## Calculated effective hole mass, effective electron mass and lattice parameter a for crystals of space group P3m1 that contain nitrogen

The effective hole mass, effective electron mass and lattice parameter a given here for 9 crystals of space group P3m1 that contain nitrogen are results of LAK calculations carried out with VASP 6.6.1. Mean atomic masses are taken from the chemical formula and are not results of the calculations.

\begin{tabular}{lrrrr}
\hline
crystal & hole mass (mₑ) & electron mass (mₑ) & mean atomic mass (u) & a (Å) \\
\hline
Sc2BN3 & 2.142 & 0.3 & 23.8 & 3.36 \\
ZnSiN2 & 0.813 & 0.3 & 30.4 & 3.07 \\
GaAlN2 & 0.737 & 0.3 & 31.2 & 3.17 \\
AlBAsN & 0.310 & 0.3 & 31.7 & 3.27 \\
InB2PN2 & 0.327 & 0.2 & 32.6 & 3.18 \\
Al2In3BN6 & 0.491 & 0.2 & 41.1 & 3.28 \\
InAlN2 & 0.546 & 0.2 & 42.5 & 3.34 \\
AlIn2N3 & 0.430 & 0.1 & 49.8 & 3.42 \\
GaIn3N4 & 0.182 & 0.1 & 58.8 & 3.50 \\
\hline
\end{tabular}

The largest lattice parameter a in the table is found for GaIn3N4 (3.50 Å), the smallest for ZnSiN2 (3.07 Å). Where the lattice parameter a is larger, the effective electron mass is usually smaller. Sc2BN3 does not follow this tendency. Compared with InB2PN2, it has the larger lattice parameter a (3.36 Å against 3.18 Å), but the larger effective electron mass (0.3 mₑ against 0.2 mₑ). A similar lattice parameter a does not imply a similar effective electron mass: AlBAsN and Al2In3BN6 have 3.27 Å and 3.28 Å but 0.3 mₑ and 0.2 mₑ. Averaged over the 5 crystals that contain indium, the lattice parameter a is 3.34 Å. Over the other crystals it is 3.22 Å.